### A survey of maximum gap near the Fermi level and defect formation energy in point defects in crystals that contain sulfur

Here we compare 10 point defects in crystals that contain sulfur in terms of their maximum gap near the Fermi level and defect formation energy. The values were computed with PBE+D3(BJ), using SIESTA.

```
crystal     crystal structure                                                                      defect  max. gap near the Fermi level (eV)  defect formation energy (eV)
Sb4Te5S                    P1                            S-on-Te antisite (site 4 of 5), cell of 30 atoms                               0.315                          −0.3
Sn2Se3S                  P3m1                           S-on-Sn antisite (next to 6 Se), cell of 24 atoms                               0.392                           1.7
Ga4Te3S                  P3m1  Te-on-S antisite, −2% biaxial strain in the (0001) plane, cell of 32 atoms                               0.396                           0.7
Ga2In2Se3S               P3m1                                  Ga vacancy (site 2 of 2), cell of 31 atoms                               0.453                           2.3
SnSeS                    P3m1                          Se-on-Sn antisite (next to 6 Se), cell of 36 atoms                               0.702                           1.6
Ga4Se3S                  P3m1                                           Cu interstitial, cell of 33 atoms                               0.804                           2.5
Al4SeS3                  P3m1                                   S vacancy (site 1 of 3), cell of 31 atoms                               0.835                           4.0
Ga2TeS2                I4_1md                                           Li interstitial, cell of 31 atoms                               1.336                          −0.3
SbSI                     Pnma                                                Sb vacancy, cell of 23 atoms                               1.355                           3.8
Zn3SeS2                C222_1                            Se-on-S antisite (site 2 of 2), cell of 24 atoms                               1.944                           0.5
```

With a maximum gap near the Fermi level of 1.336 eV for the Li interstitial in Ga2TeS2 and 1.355 eV for the Sb vacancy in SbSI, the two crystals are close in this respect, but their defect formation energy values of −0.3 eV and 3.8 eV are clearly apart. Knowing the maximum gap near the Fermi level of a crystal here tells us little about its defect formation energy, since the two do not appear to be related in any clear way. The 3 crystals that contain tellurium have a mean defect formation energy of 0.0 eV, the others one of 2.3 eV. We treat the defects as neutral, and take the pure elements as the source and sink of the exchanged atoms.